# Calculated effective electron mass and minimum direct gap of crystals of space group R3m

Calculations with LDA in CP2K provide the effective electron mass and minimum direct gap of the 10 crystals of space group R3m gathered in the table below. The geometries on which these values rest were obtained earlier by relaxation with PBEsol. Unlike the other columns, the mean atomic mass requires no calculation of this kind, since it is fixed by the formula alone.

| crystal | electron mass (mₑ) | minimum direct gap (eV) | mean atomic mass (u) |
|---|---|---|---|
| TiSnPb2O6 | 0.797 | 2.56 | 68 |
| MgZn4O5 | 0.168 | 0.88 | 37 |
| Ga5As2P3 | 0.069 | 0.87 | 59 |
| Zn3Cd2Te4Se | 0.064 | 0.47 | 101 |
| Al4AsP3 | 0.321 | 2.19 | 34 |
| YSc2InN4 | 0.397 | 1.45 | 44 |
| Sc2Al3In2N7 | 0.508 | 1.48 | 36 |
| VGaC2 | 0.559 | 1.37 | 36 |
| Si4Ge | 0.265 | 1.25 | 37 |
| Ga5As4P | 0.031 | 0.45 | 68 |

A tendency can be seen between the two properties, in that a larger effective electron mass usually comes with a larger minimum direct gap. The tendency does not hold everywhere. Compared with Al4AsP3, VGaC2 has the larger effective electron mass (0.559 mₑ against 0.321 mₑ) but a minimum direct gap that is smaller, 1.37 eV against 2.19 eV. The minimum direct gaps range from 0.45 eV for Ga5As4P up to 2.56 eV for TiSnPb2O6.